**Maximum gap near the Fermi level and maximum shift of a host atom across point defects in crystals that contain germanium**

This table holds maximum gap near the Fermi level and maximum shift of a host atom for 10 point defects in crystals that contain germanium. The values come from r2SCAN calculations in VASP 6.6.1.

```
crystal      crystal structure                                                     defect  max. gap near the Fermi level (eV)  max. shift of a host atom (Å)
Si3Ge5                   P-43m                Ge vacancy (next to 4 Ge), cell of 31 atoms                                 0.3                          0.134
Ge2TeSe                     Cm          Se-on-Te antisite (site 1 of 3), cell of 36 atoms                                 0.4                          0.124
Si9Ge                      R3m                        Si-on-Ge antisite, cell of 40 atoms                                 0.8                          0.037
ZnGeP2                   I-42d                        Zn-on-Ge antisite, cell of 32 atoms                                 1.3                          0.062
ZrSi3GeSnN8                R3m                        Ge-on-Si antisite, cell of 28 atoms                                 1.5                          0.077
Si2GeSnO8                 Cmm2  O vacancy (next to 1 Ge, 1 Si and 1 Sn), cell of 23 atoms                                 2.4                          0.395
Mg2GeO4                 spinel                                O vacancy, cell of 27 atoms                                 2.7                          0.162
YTaGe2O8                 I-4m2                  O vacancy (site 1 of 2), cell of 35 atoms                                 2.9                          0.339
SiGe3O8                   C2/m          Si-on-Ge antisite (site 2 of 2), cell of 36 atoms                                 3.1                          0.086
SiGeO4                 P-42_1m                        Ge-on-Si antisite, cell of 24 atoms                                 3.8                          0.083
```

The maximum gap near the Fermi level ranges from 0.3 eV for the Ge vacancy in Si3Ge5 to 3.8 eV for the Ge-on-Si antisite in SiGeO4. The maximum gap near the Fermi level does not follow the maximum shift of a host atom in any clear way here.